The mean nearest-neighbour distance and work function of films with (110) faces that contain iridium

Here I collect 10 films with (110) faces that contain iridium and give their mean nearest-neighbour distance and work function, each calculated with PBEsol using Quantum ESPRESSO 7.5.

| crystal | crystal structure | film | mean nearest-neighbour distance (Å) | work function (eV) |
|---|---|---|---|---|
| YIr(110) | CsCl type | 4.8 Å | 2.77 | 3.53 |
| IrSn2(110) | fluorite | 4.5 Å | 2.67 | 4.60 |
| Al3Pt2Ir5(110) | – | 11 Å, Pt at the surface | 2.54 | 5.73 |
| AlIr(110) | CsCl type | 12.7 Å | 2.54 | 5.12 |
| IrMoO5(110) | Amm2 | 6.8 Å | 1.79 | 6.40 |
| Al3Ir5W2(110) | – | 11 Å, W at the surface | 2.58 | 5.00 |
| Co2AgIr(110) | Pmmm | 6.4 Å | 2.50 | 5.09 |
| CaHfZnIr(110) | F-43m | 4.7 Å | 2.66 | 3.07 |
| Nb2RhIr(110) | – | 8 Å, Ir at the surface | 2.73 | 4.61 |
| Zr2Al3Ir5(110) | – | 11 Å, Zr at the surface | 2.58 | 3.89 |

As a tendency, the work function falls as the mean nearest-neighbour distance rises in this table. Nb2RhIr(110) and CaHfZnIr(110) go against this: with 2.73 Å against 2.66 Å, Nb2RhIr(110) has the larger mean nearest-neighbour distance, while its work function (4.61 eV) is larger than that of CaHfZnIr(110) (3.07 eV). The mean nearest-neighbour distance of IrSn2(110) (2.67 Å) is close to that of CaHfZnIr(110) (2.66 Å). Their work functions, however, differ clearly, at 4.60 eV and 3.07 eV. Of all the crystals here, YIr(110) has the largest mean nearest-neighbour distance (2.77 Å), while IrMoO5(110) has the smallest (1.79 Å).